The table lists the maximum atomic spin moment and gap between filled and empty levels of 6 point defects in crystals that contain oxygen, calculated with r2SCAN+rVV10 in VASP 6.6.1. All structures used here had first been relaxed with r2SCAN.

| crystal | crystal structure | defect | max. spin moment of an atom (μB) | gap between filled and empty levels (eV) |
|---|---|---|---|---|
| BaSi6N8O | Imm2 | Ga-doped, cell of 32 atoms | 0.171 | 0.00 |
| Ca3WO6 | P2_1/c | 4.17% Cl | 0.631 | 0.19 |
| GeO2 | Pbcn | 12.5% Ag | 0.364 | 0.08 |
| Al2O3 | R3m | Pb-doped, cell of 35 atoms | 0.251 | 0.18 |
| Al2CO | P-6m2 | Al vacancy (next to 3 C and 2 O), cell of 31 atoms | 0.152 | 0.00 |
| YTaSi2O8 | I-4 | Si vacancy (site 1 of 2), cell of 23 atoms | 0.671 | 0.90 |

The maximum atomic spin moment ranges from 0.152 μB for the Al vacancy in Al2CO to 0.671 μB for the Si vacancy in YTaSi2O8. As a tendency, the gap between filled and empty levels increases with the maximum atomic spin moment, so crystals with a larger maximum atomic spin moment mostly show a larger gap between filled and empty levels. Compared with Pb-doped Al2O3, GeO2 with 12.5% Ag has a larger maximum atomic spin moment (0.364 μB against 0.251 μB) but a smaller gap between filled and empty levels (0.08 eV against 0.18 eV), which runs against the trend.